## Notes on crystals that contain tin: band gaps

The table below covers 8 crystals that contain tin. Its columns give the band gaps. None of these values was measured. They come from HSE06 calculations in VASP. We did not relax the structures with the same method. That step was done with PBEsol. The mean atomic mass is listed for comparison. It is worked out from the formula alone.

```
crystal	structure	band gap (eV)	mean atomic mass (u)
ZnAg2SnS4	I-4	1.59	66.01
Ti2SiSnO8	Pmmm	2.90	30.88
SnPb4S5	R-3m	0.47	110.78
HfSn3O8	C2/m	3.70	55.22
Sn2OF5	C2/m	2.97	43.55
Mg4HfSnO8	P2/m	5.24	37.32
SnPb2TeS2	C2/c	0.54	120.80
ZrNiSn	half-Heusler	0.60	89.54
```

The largest band gap belongs to Mg4HfSnO8 (5.24 eV). The smallest band gap belongs to SnPb4S5 (0.47 eV). The mean atomic mass and the band gap mostly move in opposite directions here. Where the mean atomic mass is higher, the band gap is usually smaller. Take HfSn3O8 and Ti2SiSnO8. The mean atomic mass of HfSn3O8 is higher, 55.22 u against 30.88 u. But its band gap is larger, 3.70 eV against 2.90 eV. The 4 crystals that contain oxygen have a mean band gap of 3.70 eV. For the others the mean is 0.80 eV.